## A survey of fluorine interstitials: computed maximum shift of a host atom and defect formation energy

The table below collects the maximum shift of a host atom and defect formation energy of 12 fluorine interstitials, all of which were calculated at the SevenNet-l3i5 level with SevenNet.

| crystal | crystal structure | defect | max. shift of a host atom (Å) | defect formation energy (eV) |
|---|---|---|---|---|
| ZnF2 | P4_2/mnm | F interstitial, cell of 25 atoms | 1.04 | 4.8 |
| Si | diamond | F interstitial, cell of 33 atoms | 0.65 | -1.1 |
| SiGe | Pmma | F interstitial, +3% biaxial strain in the (010) plane, cell of 33 atoms | 0.63 | -1.4 |
| CeO2 | I4_1/amd | F interstitial, cell of 31 atoms | 0.58 | -1.0 |
| C | I4/mmm | F interstitial, cell of 33 atoms | 0.43 | 5.0 |
| AlP | wurtzite | F interstitial, cell of 37 atoms | 0.31 | -2.7 |
| AlInO3 | R3c | F interstitial, cell of 41 atoms | 0.28 | 0.9 |
| ScN | rock salt | F interstitial, cell of 33 atoms | 0.27 | 0.1 |
| Mg2TiGeO6 | R3 | F interstitial, cell of 41 atoms | 0.25 | 0.5 |
| AlGa3P4 | P-4m2 | F interstitial, cell of 33 atoms | 0.24 | -2.3 |
| ZnTe | zinc blende | F interstitial, cell of 33 atoms | 0.21 | -1.8 |
| AlF3 | ReO3 type | F interstitial, cell of 33 atoms | 0.05 | 1.2 |

The F interstitial in AlP has the lowest defect formation energy in the table, -2.7 eV, whereas that of the F interstitial in C, 5.0 eV, is the highest. Across the table, the defect formation energy and the maximum shift of a host atom appear largely unrelated.